**Calculated density, volume per atom, Young's modulus and transverse speed of sound of crystals of space group I-42d**

Below are density, volume per atom, Young's modulus and transverse speed of sound for 10 crystals of space group I-42d, as obtained from calculations with PET-OMAD-S in UPET.

| crystal | density (g/cm³) | volume per atom (Å³) | Young's modulus (GPa) | transverse speed of sound (km/s) |
|---|---|---|---|---|
| TlCuTe2 | 7.057 | 30.8 | 41.69 | 1.5 |
| TlCuSe2 | 7.047 | 25.1 | 48.80 | 1.6 |
| InCuTe2 | 6.051 | 29.7 | 48.50 | 1.7 |
| InCuSe2 | 5.795 | 24.1 | 54.00 | 1.9 |
| ZnBi2S4 | 5.722 | 25.4 | 54.81 | 1.9 |
| GaInSb2 | 5.656 | 31.4 | 56.38 | 2.0 |
| GaCuSe2 | 5.627 | 21.5 | 72.47 | 2.2 |
| InAgS2 | 4.984 | 23.9 | 42.58 | 1.8 |
| AlCuSe2 | 4.845 | 21.3 | 71.24 | 2.4 |
| GaCuS2 | 4.486 | 18.3 | 90.06 | 2.8 |

Young's modulus and transverse speed of sound tend to move together here. Crystals with a higher Young's modulus mostly show a higher transverse speed of sound. TlCuSe2 and InAgS2 do not follow this tendency. TlCuSe2 has the higher Young's modulus (48.80 GPa against 42.58 GPa), but its transverse speed of sound is lower (1.6 km/s against 1.8 km/s). GaCuS2 has the highest transverse speed of sound, at 2.8 km/s. TlCuTe2 has the lowest, at 1.5 km/s.